Calculated minimum direct gaps for crystals of two elements

We calculated the minimum direct gaps of 12 crystals of two elements with r2SCAN. The calculations were run in VASP, and the results are collected in the table below. All structures were first relaxed with PBEsol. Only then were the listed properties calculated, with a different method. The mean atomic mass needs no calculation of this kind, since it is fixed by the formula of each crystal.

\begin{tabular}{lrr}
\hline
crystal & minimum direct gap (eV) & mean atomic mass (u) \\
\hline
InSe (Pnnm) & 1.493 & 96.90 \\
Ag2S (Cmcm) & 1.450 & 82.60 \\
SiO2 (P1) & 6.309 & 20.03 \\
Rb3Sb (P6\_3/mmc) & 0.617 & 94.54 \\
MnO2 (P4\_2/mnm) & 0.248 & 28.98 \\
Si3Sn (P3m1) & 0.358 & 50.74 \\
ZnS (R3m) & 2.838 & 48.72 \\
SiGe (Fmmm) & 0.392 & 50.36 \\
HfO2 (Pbcn) & 5.330 & 70.16 \\
Si3Ge (Fmm2) & 0.551 & 39.22 \\
WO3 (ReO3 type) & 1.862 & 57.96 \\
SiO2 (P4\_32\_12) & 6.177 & 20.03 \\
\hline
\end{tabular}

The minimum direct gap does not follow the mean atomic mass in any clear way across the crystals listed. Among these crystals the minimum direct gap is largest for SiO2 (P1) and smallest for MnO2, with values of 6.309 eV and 0.248 eV. For the 5 crystals that contain oxygen, the mean minimum direct gap comes to 3.985 eV. The remaining crystals give a mean of 1.100 eV.